## Ionisation energy and band gap of films that contain magnesium

I calculated the ionisation energy and band gap of 8 films that contain magnesium with PBE+D3, using VASP, and collected the results in the table below. The geometries were relaxed with PBE in a separate step before I ran these calculations.

\begin{tabular}{lrrrr}
\hline
crystal & crystal structure & film & ionisation energy (eV) & band gap (eV) \\
\hline
MgGeN2(11-20) & P3m1 & 4.9 Å & 5.2 & 0.81 \\
Mg2SnO4(100) & Pbam & 10.4 Å & 6.5 & 1.72 \\
Mg2ZnCdO4(010) & Amm2 & 12.0 Å & 5.5 & 1.04 \\
MgSiO3(10-11) & R-3 & 8.0 Å & 5.5 & 3.10 \\
CaMgS2(10-10) & R-3m & 5.6 Å & 4.6 & 2.09 \\
MgCdSe2(11-20) & P3m1 & 4.3 Å & 6.2 & 2.59 \\
MgZnO2(11-20) & R3m & 9.8 Å & 5.5 & 1.84 \\
MgCdTe2(11-20) & R3m & 13.9 Å & 5.5 & 1.67 \\
\hline
\end{tabular}

Of all the crystals here, MgSiO3(10-11) has the largest band gap (3.10 eV) and MgGeN2(11-20) the smallest band gap (0.81 eV). I could not find a clear link between the ionisation energy and the band gap in these data.